The table below lists the distance to the site's neighbours and change in volume per atom of 11 iodine-doped crystals, all calculated with PBE+D3(BJ) in GPAW 26.7.0.

| crystal | crystal structure | defect | mean distance to neighbours (Å) | change in volume (%) |
|---|---|---|---|---|
| Ga3InTe2Se2 | P3m1 | I-doped, cell of 32 atoms | 2.9544 | 0.35 |
| GaInTeSe | P3m1 | I-doped, cell of 32 atoms | 2.8497 | 0.56 |
| As2Te3 | C2/m | I-doped, cell of 30 atoms | 3.1585 | 0.61 |
| TaMoSe2S2 | P-6m2 | I-doped, cell of 24 atoms | 2.7286 | 0.74 |
| W2SeS3 | P3m1 | I-doped, cell of 36 atoms | 2.8012 | 1.12 |
| IrRuBr6 | P-31m | I-doped, cell of 24 atoms | 2.6590 | 1.41 |
| Ga4TeSe3 | P3m1 | I-doped, +2.4% biaxial strain in the (0001) plane, cell of 32 atoms | 2.8327 | 1.44 |
| InSe | P-6m2 | I-doped, cell of 32 atoms | 3.0190 | 1.78 |
| Ga2InSe3 | P3m1 | I-doped, cell of 36 atoms | 2.8351 | 1.83 |
| SnSe2 | CdI2 type | I-doped, cell of 27 atoms | 3.0339 | 2.05 |
| Se | P3_221 | I-doped, cell of 27 atoms | 2.9613 | 2.41 |

At one end of the range sits I-doped As2Te3, whose distance to the site's neighbours is 3.1585 Å, and at the other end sits I-doped IrRuBr6, with 2.6590 Å. We see no clear connection between the distance to the site's neighbours and the change in volume per atom among these crystals.